The distance to the site's neighbours and change in volume per atom in the following table are calculated values. They were obtained with r2SCAN+rVV10 in the unnamed plane-wave code for 7 indium-doped crystals.

| crystal | crystal structure | defect | mean distance to neighbours (Å) | change in volume (%) |
|---|---|---|---|---|
| MgAg2SnTe4 | I-42m | In-doped, cell of 40 atoms | 2.8332 | 0.8 |
| CdGeAs2 | I-42d | In-doped, cell of 40 atoms | 2.6559 | 1.0 |
| SrCuO2 | P4/mmm | In-doped, cell of 32 atoms | 2.0669 | 2.5 |
| NiSi | P2_13 | In-doped, cell of 32 atoms | 2.5550 | 2.4 |
| Al3Ga4As5P2 | R3m | In-doped, cell of 42 atoms | 2.5797 | 1.2 |
| CaNiGe | P4/nmm | In-doped, cell of 24 atoms | 2.6347 | 2.6 |
| GeBi2Te4 | R-3m | In-doped, cell of 28 atoms | 3.0412 | −1.1 |

Of all crystals in the table, In-doped CaNiGe has the largest change in volume per atom (2.6 %), and In-doped GeBi2Te4 has the smallest change in volume per atom (−1.1 %). On the whole, the change in volume per atom falls as the distance to the site's neighbours rises: where the distance to the site's neighbours is larger, the change in volume per atom is mostly smaller. One exception is In-doped CaNiGe, whose distance to the site's neighbours of 2.6347 Å is larger than the 2.5550 Å of In-doped NiSi, whilst its change in volume per atom, 2.6 %, is larger than 2.4 %.